### Calculated volume per atom and formation energy of crystals of space group R-3m

For 13 crystals of space group R-3m, I calculated the volume per atom and formation energy with SevenNet-0 as implemented in SevenNet 0.13.0. The results are collected in the following table. Unlike the other columns, the mean atomic mass was not calculated but obtained from the formula.

| crystal | volume per atom (Å³) | formation energy (eV/atom) | mean atomic mass (u) |
|---|---|---|---|
| Ti8C5 | 12.453 | −0.83 | 34 |
| NaInF4 | 13.386 | −2.57 | 36 |
| SiGe5N8 | 9.953 | −0.16 | 36 |
| Zr3TiO8 | 10.902 | −3.19 | 37 |
| MgSnO2 | 12.239 | −1.62 | 44 |
| Fe2NiRu | 11.746 | 0.06 | 68 |
| LiSbSe2 | 23.584 | −0.64 | 72 |
| Ni3SnPbS2 | 17.359 | −0.36 | 81 |
| SrPbS2 | 27.703 | −1.34 | 90 |
| HgSbS2 | 23.283 | −0.05 | 97 |
| Ba4TlCdSn2 | 39.014 | −0.57 | 138 |
| TaRu | 16.544 | −0.13 | 141 |
| Zr2Ta3 | 19.852 | 0.12 | 145 |

Looking at the mean atomic masses and volumes per atom together, a higher mean atomic mass is mostly accompanied by a larger volume per atom. The tendency does not hold for TaRu and LiSbSe2. The mean atomic mass of TaRu is higher (141 u, against 72 u for LiSbSe2). Its volume per atom is smaller (16.544 Å³, against 23.584 Å³). Likewise, Zr3TiO8 does not follow the trend when compared with Ti8C5. With a mean atomic mass of 37 u, Zr3TiO8 exceeds the 34 u of Ti8C5, while its volume per atom (10.902 Å³) is smaller than the 12.453 Å³ found for Ti8C5. Ba4TlCdSn2 has the largest volume per atom in the table, at 39.014 Å³, while the smallest volume per atom, 9.953 Å³, belongs to SiGe5N8.